**Table of maximum atomic spin moment and band gap for crystals of three elements**

Calculations with SCAN in VASP 6.6.1 gave the maximum atomic spin moment and band gap shown here. The table contains 6 crystals of three elements. These calculations start from structures relaxed with r2SCAN+rVV10. The mean atomic mass was taken from the formula, not from the calculations.

| crystal | structure | mean atomic mass (u) | max. spin moment of an atom (μB) | band gap (eV) |
|---|---|---|---|---|
| BiFeO3 | P4mm | 63 | 3.94 | 1.6 |
| ZrCrSe4 | P2/m | 77 | 2.92 | 0.0 |
| NiH2O2 | P-3m1 | 19 | 1.70 | 2.8 |
| NiH2O2 | P3m1 | 19 | 1.67 | 2.4 |
| ZrVSe4 | P2/m | 76 | 1.49 | 0.0 |
| VPtS4 | P-3m1 | 62 | 1.30 | 0.0 |

BiFeO3 and VPtS4 agree closely in mean atomic mass, with 63 u and 62 u. They differ clearly in band gap, with 1.6 eV and 0.0 eV. As a rule, a higher mean atomic mass comes with a smaller band gap. The trend is clear but not strict. Against the trend, the band gap of BiFeO3 is larger than that of VPtS4, at 1.6 eV against 0.0 eV. This holds although the mean atomic mass of BiFeO3 is higher, at 63 u against 62 u.